This section reports calculated values of the defect formation energy, maximum gap near the Fermi level and maximum shift of a host atom for 11 point defects in crystals that contain tellurium. All calculations were carried out in CP2K 2026.2 at the LDA level.

```
crystal,crystal structure,defect,defect formation energy (eV),max. gap near the Fermi level (eV),max. shift of a host atom (Å)
SnBi4Te7,P-3m1,"Bi-on-Te antisite (site 1 of 4), cell of 36 atoms",1.110,0.209,0.04
Mo2TeSe2S,P3m1,"Te-on-Se antisite (site 1 of 2), cell of 24 atoms",0.779,0.383,0.05
Bi3SbTe4SeS,–,"Sb-on-Bi antisite (next to 1 Se and 5 Te), sheet, cell of 20 atoms",0.182,0.766,0.08
Cd4Te2SeS,Pmm2,"Se-on-Te antisite, cell of 32 atoms",-0.361,0.318,0.14
Bi3SbTe6,–,"Te vacancy (site 1 of 6), sheet, cell of 19 atoms",1.350,0.478,0.21
Ge2Sb2Te5,P-3m1,"Sb vacancy, cell of 35 atoms",1.089,0.381,0.24
GeSb2Te2Se2,R3m,"Sb vacancy (next to 3 Se and 3 Te), cell of 27 atoms",1.249,0.264,0.32
CdPb3Te2Se2,R-3m,"Se-on-Pb antisite (next to 6 Se), cell of 32 atoms",1.981,0.224,0.35
GeSb2Te4,R3m,"Sb vacancy (site 2 of 2), cell of 27 atoms",0.858,0.274,0.37
Ge2SnTe2Se,P3m1,"Ge vacancy (next to 3 Se and 3 Te), cell of 23 atoms",0.492,0.383,0.48
MoTe4Br,–,"Mo vacancy, sheet, cell of 35 atoms",2.256,0.809,0.69
```

No clear relation between maximum gap near the Fermi level and maximum shift of a host atom can be seen in this table. Defect energies here refer to neutral defects, with the pure elements as the source and sink of exchanged atoms.